Calculations with PBEsol in SIESTA 5.4.2 supplied the degree of spin polarisation near the Fermi level, density of states near the Fermi level and maximum atomic spin moment for the 14 crystals of three elements listed here. Before these calculations, the structures were relaxed with a different method, PBE. Mean atomic masses follow from the chemical formulas and are therefore not computed quantities.

```
crystal    structure  degree of spin polarisation (%)  DOS within 0.2 eV of the Fermi level (states/eV per atom)  max. spin moment of an atom (μB)  mean atomic mass (u)
VHI         P6_3/mmc                            100.0                                                      1.244                              2.77                  59.6
NbVO4          I-4m2                             89.7                                                      0.545                              1.68                  34.6
Fe2Ni3Au3      P-4m2                             76.8                                                      1.119                              3.17                 109.8
Fe4Co3Ni      P4/mmm                             70.8                                                      1.027                              2.81                  57.4
FeNi2Pt         P3m1                             69.2                                                      1.219                              2.77                  92.1
CoNi2Cu          R3m                             66.6                                                      1.087                              1.64                  60.0
FeCoB2        Pmc2_1                             63.4                                                      0.563                              1.16                  34.1
Mn2ZnAl       P4/mmm                             52.2                                                      0.717                              2.74                  50.6
MnFeNi6       P4/mmm                             38.1                                                      0.750                              3.36                  57.9
MnFe2Co2        Fmmm                             18.5                                                      1.377                              2.40                  56.9
FeNi4Ru3        R-3m                             16.1                                                      1.453                              2.57                  74.2
MnMoB2        I4_1md                              2.7                                                      0.479                              1.95                  43.1
Mn6GaBi        P-6m2                              1.7                                                      0.952                              1.99                  76.0
Al2CoCu       P4/mmm                              1.4                                                      0.465                              0.31                  44.1
```

Of all the entries, FeNi4Ru3 shows the highest density of states near the Fermi level and Al2CoCu the lowest: 1.453 states/eV per atom against 0.465 states/eV per atom. Crystals with a higher mean atomic mass tend, on the whole, to have a higher density of states near the Fermi level as well.

One departure from the rule concerns Mn6GaBi and MnFe2Co2. Although Mn6GaBi has the higher mean atomic mass (76.0 u, compared with 56.9 u), its density of states near the Fermi level of 0.952 states/eV per atom is lower than the 1.377 states/eV per atom of MnFe2Co2. MnFeNi6 and MnFe2Co2 have nearly the same mean atomic mass, 57.9 u and 56.9 u, but clearly different densities of states near the Fermi level: 0.750 states/eV per atom and 1.377 states/eV per atom.